Computed change in volume per atom, substitution energy and distance to the site's neighbours for arsenic-doped crystals

The table below lists the calculated change in volume per atom, substitution energy and distance to the site's neighbours of 10 arsenic-doped crystals. All values were obtained with PET-OMAD-S in UPET 0.3.1.

```
crystal,crystal structure,defect,change in volume (%),substitution energy (eV),mean distance to neighbours (Å)
Hg2TeS,R3m,"As-doped, cell of 28 atoms",-1.9,0.7,2.546
Ba5Ga5Sn,P-6m2,"As-doped, cell of 44 atoms",-1.3,-0.7,3.343
IrSnSe,P2_1/c,"As-doped, cell of 36 atoms",-0.9,0.3,2.579
Pd4SiGe,P-6,"As-doped, cell of 36 atoms",0.2,0.6,2.608
Si9Ge,R3m,"As-doped, cell of 30 atoms",0.4,0.5,2.431
HfTi3Si8,Amm2,"As-doped, cell of 36 atoms",0.6,0.5,2.536
Pd3P,Pnma,"As-doped, cell of 32 atoms",1.0,0.8,2.480
Ba3Zn3P2TeO14,P321,"As-doped, cell of 46 atoms",1.3,4.5,1.727
In2TeC,R3m,"As-doped, cell of 28 atoms",3.6,-3.1,2.693
Si3GeC4,P3m1,"As-doped, cell of 32 atoms",4.8,2.8,2.195
```

As a rule, though not without exceptions, a larger distance to the site's neighbours goes along with a lower substitution energy in this set. Compare As-doped Hg2TeS with As-doped Si9Ge. The distance to the site's neighbours is larger for As-doped Hg2TeS (2.546 Å against 2.431 Å), but the substitution energy of As-doped Hg2TeS is higher (0.7 eV against 0.5 eV). Among these crystals, As-doped Ba5Ga5Sn has the largest distance to the site's neighbours at 3.343 Å, while As-doped Ba3Zn3P2TeO14 has the smallest at 1.727 Å.